# Distance to the site's neighbours, change in volume per atom and substitution energy computed for a set of cobalt-doped crystals

We calculated the distance to the site's neighbours, change in volume per atom and substitution energy of 18 cobalt-doped crystals with MACE-MPA-0. The runs were done in MACE. The table below collects the results.

```
crystal   crystal structure                                                                 defect  mean distance to neighbours (Å)  change in volume (%)  substitution energy (eV)
Si4Ge3C                 R3m                                             Co-doped, cell of 32 atoms                             1.76                  -1.7                       0.4
SiC                    P3m1                                             Co-doped, cell of 40 atoms                             1.91                  -0.1                       3.0
NiS2                   Pa-3                                             Co-doped, cell of 24 atoms                             2.31                  -1.3                      -0.3
YRh2Si2              I4/mmm                                             Co-doped, cell of 25 atoms                             2.32                  -1.0                       0.9
LiGaSe2               P-4m2                                             Co-doped, cell of 32 atoms                             2.42                  -1.1                       2.5
Ni3Si            Cu3Au type                                             Co-doped, cell of 32 atoms                             2.47                   0.0                       0.3
Fe3Ni13               P-6m2                                             Co-doped, cell of 48 atoms                             2.50                   0.1                       0.0
NaCuSe               P4/nmm                                             Co-doped, cell of 24 atoms                             2.53                   0.0                       1.0
Cu                      fcc                                             Co-doped, cell of 27 atoms                             2.56                  -0.4                       0.7
AlCu                   C2/m                                             Co-doped, cell of 30 atoms                             2.56                  -0.7                      -0.8
HgTe            zinc blende                                             Co-doped, cell of 32 atoms                             2.58                  -2.5                       1.0
NiTe2                  Pa-3                                             Co-doped, cell of 24 atoms                             2.59                  -0.8                       0.0
NiPtSi                 Imm2      Co-doped, +3% biaxial strain in the (110) plane, cell of 24 atoms                             2.63                  -0.1                       0.3
TaAlNiAg              F-43m                                             Co-doped, cell of 32 atoms                             2.69                  -0.2                       0.1
Al5Cu                  Cmmm                                             Co-doped, cell of 36 atoms                             2.73                  -1.1                      -0.6
PtMo3                 Pm-3n                                             Co-doped, cell of 32 atoms                             2.75                  -0.8                       0.8
Ti2Cu                I4/mmm                                             Co-doped, cell of 27 atoms                             2.76                  -0.6                      -0.4
Na2Pt                  Cmcm  Co-doped, +1.5% biaxial strain in the (10-10) plane, cell of 24 atoms                             3.20                   0.6                       2.2
```

We find no clear trend between the substitution energy and the distance to the site's neighbours. The distance to the site's neighbours spans from 1.76 Å for Co-doped Si4Ge3C to 3.20 Å for Co-doped Na2Pt.